We calculate the Poisson's ratio, transverse speed of sound, minimum optical phonon frequency and mean nearest-neighbour distance of 11 crystals that contain zirconium. We use PBEsol and run the calculations in GPAW 26.7.0. The table below shows the results.

| crystal | Poisson's ratio | transverse speed of sound (km/s) | min. optical phonon at Γ (cm⁻¹) | mean nearest-neighbour distance (Å) |
|---|---|---|---|---|
| ZrNbC2 (P4/mmm) | 0.208 | 5.23 | 222 | 2.26 |
| ZrTaC2 (P4/mmm) | 0.208 | 4.47 | 196 | 2.26 |
| Zr3VC4 (Cmmm) | 0.211 | 5.18 | 129 | 2.23 |
| ZrSiSe (P4/nmm) | 0.220 | 3.66 | 115 | 2.67 |
| ZrSiS (P4/nmm) | 0.221 | 4.39 | 133 | 2.58 |
| ZrTiN2 (P4/mmm) | 0.235 | 5.24 | 227 | 2.20 |
| Zr3HfN4 (P4/mmm) | 0.247 | 4.31 | 123 | 2.26 |
| Zr2VN3 (I4/mmm) | 0.258 | 4.55 | 155 | 2.15 |
| BaZr2PbO6 (Pmm2) | 0.286 | 3.17 | 42 | 2.16 |
| ZrO2 (P4_2/nmc) | 0.324 | 3.52 | 118 | 2.07 |
| ScZrTaV (Pmm2) | 0.349 | 2.18 | 101 | 2.84 |

BaZr2PbO6 shows the lowest minimum optical phonon frequency, 42 cm⁻¹. ZrTiN2 shows the highest, 227 cm⁻¹. As a rule, a higher minimum optical phonon frequency comes with a higher transverse speed of sound. The rule is a tendency, not a law. An exception is ZrTaC2 against Zr3VC4. Its minimum optical phonon frequency is higher (196 cm⁻¹ against 129 cm⁻¹), yet its transverse speed of sound is lower (4.47 km/s against 5.18 km/s). The mean minimum optical phonon frequency is 182 cm⁻¹ for the 3 crystals that contain carbon and 127 cm⁻¹ for all others.